# Data for crystals of space group P4/mmm: longitudinal speed of sound, transverse speed of sound, Poisson's ratio and shear modulus

I used the unnamed code with PBEsol to calculate the longitudinal speed of sound, transverse speed of sound, Poisson's ratio and shear modulus of 15 crystals of space group P4/mmm. The table collects the results.

| crystal | longitudinal speed of sound (km/s) | transverse speed of sound (km/s) | Poisson's ratio | shear modulus (GPa) |
|---|---|---|---|---|
| CuRu3 | 6.3 | 3.448 | 0.2864 | 139.6 |
| Ti5Ru3 | 6.5 | 3.547 | 0.2835 | 97.1 |
| Al5Ni2PtRu2 | 6.1 | 3.273 | 0.2997 | 89.8 |
| ZrVSiC | 7.2 | 4.011 | 0.2787 | 89.1 |
| NaLaHf2O6 | 6.2 | 3.361 | 0.2904 | 85.3 |
| AlGa4Co5 | 6.0 | 3.121 | 0.3137 | 85.2 |
| Ga2Ru | 5.5 | 3.008 | 0.2867 | 72.8 |
| Ca2Ti2O5 | 7.9 | 4.251 | 0.2963 | 71.7 |
| Al6Cu3PtRu2 | 5.8 | 3.020 | 0.3133 | 71.4 |
| TaAlCu2 | 5.1 | 2.643 | 0.3145 | 71.4 |
| Sc3AuRu2 | 5.0 | 2.561 | 0.3213 | 57.8 |
| Ti5Cu3 | 5.8 | 2.915 | 0.3322 | 52.0 |
| CaPd5Se | 4.5 | 2.177 | 0.3479 | 44.1 |
| NiSiGe | 5.6 | 2.596 | 0.3621 | 42.1 |
| LuBi2ClO4 | 3.9 | 2.163 | 0.2757 | 41.9 |

The shear modulus ranges from 41.9 GPa for LuBi2ClO4 to 139.6 GPa for CuRu3. Crystals with a higher transverse speed of sound mostly have a higher shear modulus as well. One deviation concerns Ca2Ti2O5 and Al5Ni2PtRu2: with 4.251 km/s against 3.273 km/s, Ca2Ti2O5 has the higher transverse speed of sound, yet its shear modulus, 71.7 GPa, is lower than the 89.8 GPa of Al5Ni2PtRu2. For the crystals that contain ruthenium, 6 in all, the shear modulus averages 88.1 GPa, while the others average 64.8 GPa.